The table lists the substitution energy and density of states near the Fermi level of 14 hafnium-doped crystals, calculated with r2SCAN in the unnamed code.

```
crystal,crystal structure,defect,substitution energy (eV),DOS within 0.4 eV of the Fermi level (states/eV per atom)
TiCo2,cubic Laves,"Hf-doped, cell of 24 atoms",-0.148,1.310
ZrOs2,P6_3/mmc,"Hf-doped, cell of 36 atoms",0.010,0.851
Ti2Sn,P6_3/mmc,"Hf-doped, cell of 36 atoms",0.027,0.765
Ti3Co2NiSi3,Amm2,"Hf-doped, cell of 36 atoms",0.142,0.649
TiCr2,cubic Laves,"Hf-doped, cell of 24 atoms",0.149,0.604
ZrMo2,I4_1/amd,"Hf-doped, −0.8% biaxial strain in the (001) plane, cell of 24 atoms",-0.108,0.574
TiAg,P4/nmm,"Hf-doped, cell of 32 atoms",0.089,0.509
TaRe,Cmmm,"Hf-doped, cell of 32 atoms",0.150,0.461
Ti3VAl2C2,P3m1,"Hf-doped, cell of 32 atoms",0.368,0.415
TiTaSi2Ge2,C2,"Hf-doped, cell of 36 atoms",-0.387,0.280
TiNbSi4,F222,"Hf-doped, cell of 36 atoms",0.236,0.253
YC2,I4/mmm,"Hf-doped, cell of 24 atoms",1.202,0.246
YZrN2,R-3m,"Hf-doped, cell of 28 atoms",-0.015,0.215
YTaC2,R-3m,"Hf-doped, cell of 28 atoms",-0.037,0.185
```

The substitution energy does not follow the density of states near the Fermi level in any evident way in this table. Mean density of states near the Fermi level: 0.215 states/eV per atom for the 3 crystals that contain yttrium, 0.606 states/eV per atom for the rest.

The defects are neutral, and their energies refer to atoms exchanged with the pure elements.